The table below lists the Fermi velocity and maximum atomic spin moment of 9 crystals that contain copper, all of which were calculated with PBE in FLEUR MaX-R8.1.

```
crystal           mean Fermi velocity (×10⁵ m/s)  max. spin moment of an atom (μB)
Co3Cu (C2/m)                               2.832                               1.7
CoCuAgIr (P3m1)                            3.371                               1.9
Ni3Cu (R-3m)                               2.449                               0.7
NiCu (WC type)                             3.265                               0.1
TiCu (Pmma)                                2.502                               0.2
CoCuAg2 (R3m)                              4.176                               1.8
NiCu2Pt (Cmmm)                             2.680                               0.3
CoCuRu2 (P-6m2)                            3.635                               1.2
MnZn2Cu (P4/mmm)                           5.273                               2.8
```

The calculated Fermi velocity reaches its largest value for MnZn2Cu, namely 5.273 ×10⁵ m/s, and its smallest for Ni3Cu, namely 2.449 ×10⁵ m/s. Crystals with a larger maximum atomic spin moment tend to have a higher Fermi velocity as well, although the trend is not strict. Not all crystals follow the trend, as Ni3Cu and NiCu show. The maximum atomic spin moment is larger for Ni3Cu (0.7 μB versus 0.1 μB), but the Fermi velocity of Ni3Cu, 2.449 ×10⁵ m/s, is lower than that of NiCu, 3.265 ×10⁵ m/s. If only the 3 crystals that contain nickel are considered, the average Fermi velocity is 2.798 ×10⁵ m/s, whereas the other crystals give an average of 3.631 ×10⁵ m/s.